### Calculated volumes per atom for crystals of space group C2 that contain oxygen

I calculated the volumes per atom for 15 crystals of space group C2 that contain oxygen with PBEsol, using GPAW 26.7.0, and put the results in the table below. The mean atomic mass is taken from the formula, not from any of the calculations.

```
crystal,volume per atom (Å³),mean atomic mass (u)
SnO2,26.77,50.24
ZrSnO4,25.45,45.66
GeO2,19.66,34.88
SnSiO4,18.09,35.13
KCrBi2O7,17.52,56.46
SiO2,17.38,20.03
ZrSi2O6,15.59,27.04
Si3SnO8,15.36,27.58
TiGe2O6,15.19,32.12
SiGe3O8,14.62,31.16
Si3GeO8,14.54,23.74
HfSi4GeO12,14.10,30.86
B3AsO6,10.92,20.33
CO2,9.16,14.67
TiC3O8,8.83,17.66
```

As a rule, a larger volume per atom goes along with a higher mean atomic mass in this table, though it doesn't hold for every pair. One exception is SiO2 compared with HfSi4GeO12: the volume per atom of SiO2 is larger (17.38 Å³ against 14.10 Å³), but its mean atomic mass is lower, at 20.03 u against 30.86 u.

ZrSi2O6 and SiGe3O8 are another exception: ZrSi2O6 has the larger volume per atom (15.59 Å³ against 14.62 Å³), but its mean atomic mass is lower (27.04 u against 31.16 u). Compare KCrBi2O7 (volume per atom 17.52 Å³, mean atomic mass 56.46 u) with SiO2 (volume per atom 17.38 Å³, mean atomic mass 20.03 u): close in the first, clearly apart in the second.